### Calculated values of mean nearest-neighbour distance, Poisson's ratio, Young's modulus and Debye temperature across crystals that contain zinc

The table that follows reports the mean nearest-neighbour distance, Poisson's ratio, Young's modulus and Debye temperature of 10 crystals that contain zinc, each calculated with SevenNet-0 in SevenNet 0.13.0.

| crystal | structure | mean nearest-neighbour distance (Å) | Poisson's ratio | Young's modulus (GPa) | elastic Debye temperature (K) |
|---|---|---|---|---|---|
| ZnCdO2 | R-3m | 2.2443 | 0.3973 | 96 | 320.16 |
| MgZnSi2O6 | I222 | 1.6995 | 0.3754 | 87 | 465.51 |
| Zn2SO | P-4m2 | 2.1218 | 0.3353 | 82 | 341.58 |
| LiZnF3 | Pnma | 1.9788 | 0.3160 | 81 | 419.27 |
| ZnPdO2 | Pmna | 2.0413 | 0.4005 | 79 | 296.32 |
| MgZnCd3O5 | Cm | 2.0670 | 0.3812 | 73 | 294.93 |
| MgZn2CdS4 | Cm | 2.4030 | 0.3310 | 61 | 294.94 |
| MnZn | CsCl type | 2.6067 | 0.3688 | 58 | 238.52 |
| ZnCd3S4 | P-43m | 2.4552 | 0.3582 | 48 | 228.28 |
| ZnCuSe2 | R3m | 2.4268 | 0.4031 | 35 | 183.32 |

- The values of the Young's modulus span from 35 GPa, found for ZnCuSe2, to 96 GPa, found for ZnCdO2.
- In general, the Young's modulus is higher where the Debye temperature is higher, although the trend is not strict.
- The trend does not hold for LiZnF3 and ZnCdO2. Although the Debye temperature of LiZnF3, 419.27 K, is higher than that of ZnCdO2, 320.16 K, its Young's modulus is lower, at 81 GPa against 96 GPa.
- Averaged over the 5 crystals that contain oxygen, the Young's modulus is 83 GPa, compared with 57 GPa for the remaining ones.